Density of states near the Fermi level and net spin moment per atom of crystals that contain germanium

The following table collects calculated values of the density of states near the Fermi level and net spin moment per atom for 9 crystals that contain germanium. Each value was obtained with PBE, as implemented in SIESTA 5.4.2.

| crystal | structure | DOS within 0.2 eV of the Fermi level (states/eV per atom) | net moment per atom (μB) |
|---|---|---|---|
| InCo2Ge | Heusler | 0.442 | 0.35 |
| MnGeSe3 | R3c | 0.676 | 0.00 |
| MnNiGe | P6_3/mmc | 0.706 | 1.04 |
| Co2Ni2SiGe | P3m1 | 0.753 | 0.10 |
| FeGe | P6/mmm | 0.789 | 0.70 |
| Mn3Ni3Ge2 | R-3m | 0.862 | 0.82 |
| Co3Pd3Si2Ge | P-6 | 0.903 | 0.26 |
| LaFePtGe2 | I-4m2 | 0.926 | 0.55 |
| Co4GePb | P-6m2 | 1.701 | 0.58 |

The net spin moment per atom ranges from 0.00 μB for MnGeSe3 to 1.04 μB for MnNiGe. Knowing the net spin moment per atom of a crystal in this table says little about its density of states near the Fermi level. The 4 crystals that contain cobalt have a mean net spin moment per atom of 0.32 μB. For the others, the mean is 0.62 μB.